Crystals of three elements: band gap and effective hole mass

The calculations cover 12 crystals of three elements. They were run with PW91 in GPAW 26.7.0. The table collects the resulting band gap and effective hole mass. Structure relaxation was done separately, with PBEsol. The mean atomic mass follows from the formula, not from the calculations.

```
crystal   structure  band gap (eV)  hole mass (mₑ)  mean atomic mass (u)
Li4TeO5         P-1            2.9           2.357                 23.54
ZnCO3          R-3c            3.7           1.671                 25.08
CsMgCl3        R-3m            5.1           1.662                 52.71
TiSi3O8        Cmmm            1.8           1.549                 21.68
Li2CuI3       P-3m1            1.5           1.280                 76.35
BaZrS3         P3m1            1.3           0.927                 64.95
Li2HCl         R-3m            4.1           0.785                 12.58
Sc2InN3       P-3m1            1.1           0.408                 41.13
MgZn2Se3      I-4m2            1.7           0.318                 65.33
LiScTe2        R-3m            0.4           0.272                 76.77
GaB2P3        I-4m2            0.6           0.263                 30.71
CaPb3Te4      Pm-3m            0.9           0.111                146.51
```

The range of the effective hole mass runs from 0.111 mₑ for CaPb3Te4 to 2.357 mₑ for Li4TeO5. A larger effective hole mass usually means a larger band gap in this table. The link is a tendency, not an exact one. TiSi3O8 and Li2HCl do not fit the tendency. TiSi3O8 has a larger effective hole mass (1.549 mₑ, against 0.785 mₑ for Li2HCl). Its band gap is smaller all the same (1.8 eV, against 4.1 eV). Likewise, compare Li4TeO5 with CsMgCl3. The effective hole mass of Li4TeO5 is 2.357 mₑ, and that of CsMgCl3 is 1.662 mₑ. The larger effective hole mass belongs to Li4TeO5. The band gap of Li4TeO5 is nevertheless smaller, with 2.9 eV against 5.1 eV. Consider the 3 crystals that contain oxygen. Their effective hole mass averages 1.859 mₑ. For all other crystals, the average is 0.670 mₑ. One known trend applies. Band gaps from PW91 are usually smaller than measured ones.